The table lists 15 crystals that contain aluminium with their formation energy and volume per atom, calculated with r2SCAN+rVV10 in the unnamed plane-wave code. These results do not establish that every crystal listed can be made. Some have been described only on paper.

| crystal | formation energy (eV/atom) | volume per atom (Å³) |
|---|---|---|
| AlN (WC type) | -0.814 | 8.750 |
| ScAlO3 (R3c) | -3.601 | 9.686 |
| AlB2N3 (R32) | -0.931 | 9.934 |
| AlNiCu2 (Heusler) | -0.213 | 11.581 |
| AlIn2Fe3Co6 (Immm) | -0.118 | 12.395 |
| Al3NiCuRh (Cmcm) | -0.499 | 12.858 |
| Al3NiCuRu (Amm2) | -0.382 | 12.936 |
| Ti2AlN (P6_3/mmc) | -1.337 | 12.993 |
| Al3Pt (Cu3Au type) | -0.486 | 14.731 |
| Al5Ru (I4/mcm) | -0.332 | 16.445 |
| AlInS3 (R3c) | -1.042 | 19.346 |
| Al2GaAs3 (Cmc2_1) | -0.541 | 22.659 |
| Al3SbAsP (Imm2) | -0.475 | 23.893 |
| SrAlGaSe4 (P4/nbm) | -1.345 | 26.484 |
| Al2In4Sb5P (P3m1) | -0.206 | 31.180 |

AlIn2Fe3Co6 has the highest formation energy (-0.118 eV/atom) and ScAlO3 the lowest formation energy (-3.601 eV/atom). No tendency linking the formation energy to the volume per atom can be made out from these values.